**Calculated ionisation energy and electron affinity of films with (11-20) faces that contain sulfur**

The following table contains calculated ionisation energy and electron affinity for 7 films with (11-20) faces that contain sulfur. The calculations were done with PBEsol+D3(BJ) in GPAW. Prior to these calculations, the crystal structures were relaxed with PBE.

\begin{tabular}{lrrrr}
\hline
crystal & crystal structure & film & ionisation energy (eV) & electron affinity (eV) \\
\hline
ZnHg2SeS2(11-20) & P3m1 & 8.3 Å & 5.72 & 4.729 \\
CdHgTeS(11-20) & P3m1 & 8.9 Å & 5.58 & 4.516 \\
Cd2SeS(11-20) & P3m1 & 8.6 Å & 6.01 & 4.398 \\
Cd3TeSeS(11-20) & P3m1 & 4.4 Å & 5.76 & 3.811 \\
ZnCdSeS(11-20) & P3m1 & 4.1 Å & 6.17 & 3.708 \\
MgZnSeS(11-20) & P3m1 & 4.1 Å & 6.40 & 3.220 \\
Zn2SeS(11-20) & P3m1 & 4.0 Å & 6.08 & 3.083 \\
\hline
\end{tabular}

- The ionisation energy and the electron affinity mostly move in opposite directions in this table: a higher ionisation energy usually goes with a smaller electron affinity.
- This does not hold for ZnHg2SeS2(11-20) and CdHgTeS(11-20). Although the ionisation energy of ZnHg2SeS2(11-20) is higher (5.72 eV compared with 5.58 eV), its electron affinity of 4.729 eV is larger than the 4.516 eV of CdHgTeS(11-20).
- In this set, the ionisation energy is highest for MgZnSeS(11-20) and lowest for CdHgTeS(11-20).